## Calculated density and volume per atom of crystals of three elements

This table gives calculated values of density and volume per atom for 12 crystals of three elements. The calculations were done with LDA in VASP 6.6.1. Bear in mind that the mean atomic mass needs no calculation of this kind, since it comes straight from the formula.

\begin{tabular}{lrrrr}
\hline
crystal & structure & density (g/cm³) & volume per atom (Å³) & mean atomic mass (u) \\
\hline
Li3HSe & Pm-3m & 3.0 & 11.29 & 20 \\
ScAl7N8 & P3m1 & 3.4 & 10.65 & 22 \\
CaHCl & P4/nmm & 2.8 & 15.32 & 26 \\
BaLiF3 & cubic perovskite & 5.6 & 11.88 & 40 \\
Y2AlSi2 & Immm & 4.5 & 19.38 & 52 \\
NaLaS2 & P4/mmm & 4.0 & 23.48 & 57 \\
SrHfO3 & Pnma & 8.0 & 13.05 & 63 \\
TaVN2 & P4/mmm & 11.4 & 9.45 & 65 \\
NaReS2 & R-3m & 6.9 & 16.46 & 68 \\
ReSbN & P4/nmm & 11.1 & 16.01 & 107 \\
Bi2TeSe2 & R-3m & 8.1 & 28.91 & 141 \\
Hf4AgPd & P4/mmm & 13.7 & 18.79 & 155 \\
\hline
\end{tabular}

In most cases, a crystal whose mean atomic mass is higher also has a higher density. Compare NaLaS2 with BaLiF3. Although NaLaS2 has the higher mean atomic mass of the two (57 u and 40 u), its density of 4.0 g/cm³ is lower than the 5.6 g/cm³ of BaLiF3. NaLaS2 is the less dense of the two even though its atoms are heavier. The reason is that they take up more room: a volume per atom of 23.48 Å³ against 11.88 Å³ for BaLiF3. Since density is mean atomic mass over volume per atom, the extra room outweighs the extra mass. The highest density in this table is that of Hf4AgPd, 13.7 g/cm³, while the lowest is that of CaHCl, 2.8 g/cm³.